Volume per atom, density and maximum atomic spin moment for a set of crystals that contain strontium

For 11 crystals that contain strontium, the volume per atom, density and maximum atomic spin moment were calculated with PBEsol using VASP 6.6.1. The results are given below.

\begin{tabular}{lrrrr}
\hline
crystal & structure & volume per atom (Å³) & density (g/cm³) & max. spin moment of an atom (μB) \\
\hline
SrMnO3 & I4/mcm & 10.7 & 5.889 & 2.46 \\
BaSrMn2O6 & P4/mmm & 11.4 & 6.293 & 2.65 \\
SrNdV2O5 & P4/mmm & 11.8 & 6.481 & 2.97 \\
Sr3Ti2RuO9 & P-3m1 & 11.8 & 5.642 & 1.33 \\
SrNdCoO4 & I4mm & 12.0 & 7.019 & 2.79 \\
SrCaZrVO6 & Pmmm & 12.4 & 4.885 & 0.89 \\
BaSrMnWO6 & F-43m & 13.1 & 7.072 & 4.22 \\
Sr3Fe2O5 & Immm & 13.5 & 5.574 & 2.32 \\
NaSr6LiIr2O12 & R32 & 13.6 & 6.266 & 1.06 \\
Sr2Fe2S2OF2 & I4/mmm & 15.3 & 4.890 & 2.91 \\
SrYTiB2O7 & R3 & 16.7 & 2.958 & 0.79 \\
\hline
\end{tabular}

Where the maximum atomic spin moment is larger, the density is usually higher as well. The tendency does not hold for Sr2Fe2S2OF2 and NaSr6LiIr2O12. Although Sr2Fe2S2OF2 has the larger maximum atomic spin moment, 2.91 μB compared with 1.06 μB, its density of 4.890 g/cm³ is lower than the 6.266 g/cm³ of NaSr6LiIr2O12. The highest density in the table belongs to BaSrMnWO6, at 7.072 g/cm³. The lowest density belongs to SrYTiB2O7, at 2.958 g/cm³.